Results for crystals of space group Cm, mean nearest-neighbour distance, density and formation energy

Below are the mean nearest-neighbour distance, density and formation energy for 14 crystals of space group Cm, calculated with PET-MAD-S 1.6 as implemented in UPET 0.3.1. The mean atomic mass column comes straight from the chemical formula rather than from the calculations.

```
crystal      mean nearest-neighbour distance (Å)  density (g/cm³)  formation energy (eV/atom)  mean atomic mass (u)
Si11C                                       2.20            2.434                       0.126                    27
Al4AsP3                                     2.38            2.714                      -0.702                    34
ScB3N4                                      1.55            3.241                      -1.106                    17
AlB3As2N2                                   1.78            4.499                      -0.216                    30
TaSi3Ge3C                                   2.12            5.445                       0.355                    62
Sc2Sn2Te4Se                                 2.86            5.482                      -0.932                   102
ZnGaAgSe3                                   2.45            5.496                      -0.630                    80
Cu3I2Br                                     2.52            5.654                      -0.341                    87
YSc2InN4                                    2.28            5.815                      -1.561                    44
Sn2Sb2Te4Se                                 2.89            5.939                      -0.197                   119
ScIn5N6                                     2.14            6.314                      -0.414                    59
GaGeSn2                                     2.72            6.867                       0.188                    95
HfW2MoSi5                                   2.56            9.916                      -0.222                    87
W4Si5C3                                     2.12           10.474                       0.389                    76
```

The mean nearest-neighbour distance is largest for Sn2Sb2Te4Se, at 2.89 Å, and smallest for ScB3N4, at 1.55 Å. On the whole, a higher mean atomic mass goes along with a larger mean nearest-neighbour distance in this set. One pair that goes against the trend is W4Si5C3 and Al4AsP3. The mean atomic mass is 76 u for W4Si5C3 and 34 u for Al4AsP3, while the mean nearest-neighbour distance is 2.12 Å and 2.38 Å, so the mean nearest-neighbour distance of W4Si5C3 is smaller despite its higher mean atomic mass. Keep in mind that this kind of calculation says nothing about whether every one of these crystals can be made. Some are known only on paper.